**Computed elastic constant C11, Young's modulus, longitudinal speed of sound and elastic constant C33 across a set of crystals of space group R-3m**

All values of elastic constant C11, Young's modulus, longitudinal speed of sound and elastic constant C33 in this table come from MACE-MPA-0 calculations performed with MACE on 12 crystals of space group R-3m.

| crystal | C11 (GPa) | Young's modulus (GPa) | longitudinal speed of sound (km/s) | C33 (GPa) |
|---|---|---|---|---|
| Ag2ICl | 47 | 16 | 2.647 | 43.69 |
| RbPt2S3 | 82 | 34 | 2.745 | 26.31 |
| AgBiO2 | 103 | 46 | 3.588 | 168.07 |
| MgPbSe2 | 82 | 68 | 3.714 | 87.26 |
| FeNi2Pt2 | 332 | 178 | 4.662 | 316.93 |
| AlCo2Rh | 297 | 220 | 5.944 | 363.90 |
| KGaO2 | 182 | 140 | 6.160 | 222.04 |
| Ti2AsC | 289 | 208 | 6.915 | 225.98 |
| ZrCrN2 | 363 | 271 | 7.242 | 331.58 |
| YSc2InN4 | 355 | 266 | 7.461 | 293.09 |
| Ti4VN5 | 421 | 358 | 8.810 | 386.57 |
| Sc4GaN5 | 404 | 326 | 8.881 | 421.68 |

In most cases, a higher Young's modulus goes together with a higher elastic constant C11. An exception is MgPbSe2: its Young's modulus (68 GPa) is higher than that of AgBiO2 (46 GPa), yet its elastic constant C11, 82 GPa, is lower than that of AgBiO2 (103 GPa).